Below are the calculated mean nearest-neighbour distance and bulk modulus of 12 crystals that contain bismuth. The calculations used optB88-vdW as implemented in SIESTA 5.4.2.

| crystal | structure | mean nearest-neighbour distance (Å) | bulk modulus (GPa) |
|---|---|---|---|
| GaBiO3 | cubic perovskite | 2.119 | 171.93 |
| Ag3Bi | Cu3Au type | 3.107 | 76.06 |
| ScBi | rock salt | 3.008 | 61.82 |
| Al3BiSb2 | I-4m2 | 2.731 | 45.75 |
| LiMgBi | P4/nmm | 2.931 | 34.98 |
| LiBi | P4/mmm | 3.196 | 34.10 |
| KBi2 | cubic Laves | 3.605 | 31.03 |
| NaBi | P4/mmm | 3.445 | 29.37 |
| AgBiCl4 | C2/m | 2.752 | 26.38 |
| Cs2AgBiBr6 | Fm-3m | 3.067 | 25.05 |
| LiBiCl4 | C2/m | 2.636 | 23.58 |
| TaBiBr8 | P2/m | 2.602 | 19.99 |

In mean nearest-neighbour distance, the table spans from GaBiO3, at 2.119 Å, up to KBi2, at 3.605 Å. No clear connection between bulk modulus and mean nearest-neighbour distance can be seen among these crystals.